The table below lists the density of states near the Fermi level and maximum atomic spin moment of 16 films that contain cobalt, all calculated with PBE in GPAW 26.7.0 with local orbitals.

\begin{tabular}{lrrrr}
\hline
crystal & crystal structure & film & DOS within 0.2 eV of the Fermi level (states/eV per atom) & max. spin moment of an atom (μB) \\
\hline
FeCo(010) & P2\_1/m & 4.0 Å & 0.980 & 2.695 \\
FeCo3(110) & P4/mmm & 3.5 Å & 1.220 & 2.843 \\
MnGaCo2(110) & Heusler & 6.1 Å & 0.895 & 3.236 \\
CoCu2(001) & I4/mmm & 11.2 Å & 0.916 & 1.619 \\
CoCu3(110) & Fm-3m & 8.1 Å & 1.160 & 1.586 \\
Co3Ag(111) & Cu3Au type & 4.3 Å & 0.874 & 1.865 \\
Co2Ir(001) & C2/c & 4.2 Å & 1.267 & 1.825 \\
Co3Cu(111) & Cu3Au type & 6.1 Å & 1.000 & 1.767 \\
FeCo2(0001) & P-3m1 & 12.3 Å & 1.236 & 2.419 \\
CoAg(11-20) & R-3m & 9.5 Å & 1.117 & 1.877 \\
Co2Si(010) & Pnma & 3.7 Å & 1.066 & 1.310 \\
Co3Se4(001) & C2/m & 5.4 Å & 0.884 & 0.668 \\
CoRu2Sn(110) & Heusler & 4.4 Å & 1.570 & 1.685 \\
CoCu(100) & C2/m & 8.2 Å & 0.850 & 1.688 \\
FeCoB2(010) & Amm2 & 4.3 Å & 0.914 & 2.021 \\
Al2CoRh(110) & P4/mmm & 8.3 Å & 0.507 & 0.425 \\
\hline
\end{tabular}

In this set, the density of states near the Fermi level was highest for CoRu2Sn(110), with 1.570 states/eV per atom, and lowest for Al2CoRh(110), with 0.507 states/eV per atom. The maximum atomic spin moment did not follow the density of states near the Fermi level in any clear way across these crystals. MnGaCo2(110) and Co3Se4(001) had nearly the same density of states near the Fermi level (0.895 states/eV per atom and 0.884 states/eV per atom) but a clearly different maximum atomic spin moment: 3.236 μB against 0.668 μB.